Crystals that contain selenium compared by minimum optical phonon frequency and band gap

We calculated the minimum optical phonon frequency and band gap of 8 crystals that contain selenium with revPBE+D3, using SIESTA 5.4.2, and collect the values below.

```
crystal,min. optical phonon at Γ (cm⁻¹),band gap (eV)
MgZn2Te2Se (P3m1),31.74,0.83
Zn2SeS (P-4m2),70.84,2.00
Zn3TeSeS (P3m1),31.57,0.68
InCuSe2 (I-42d),44.71,0.00
RbLuSe2 (R-3m),64.67,2.11
ZnSe (wurtzite),46.17,1.64
MgHg2Te2Se (P3m1),12.59,0.00
MgCd2Te2Se (P3m1),17.54,0.73
```

The band gap and the minimum optical phonon frequency tend to move together. Where the band gap is larger, the minimum optical phonon frequency is mostly higher too. An exception appears between MgCd2Te2Se (band gap 0.73 eV, minimum optical phonon frequency 17.54 cm⁻¹) and InCuSe2 (band gap 0.00 eV, minimum optical phonon frequency 44.71 cm⁻¹). The band gap is larger for MgCd2Te2Se, but its minimum optical phonon frequency is lower.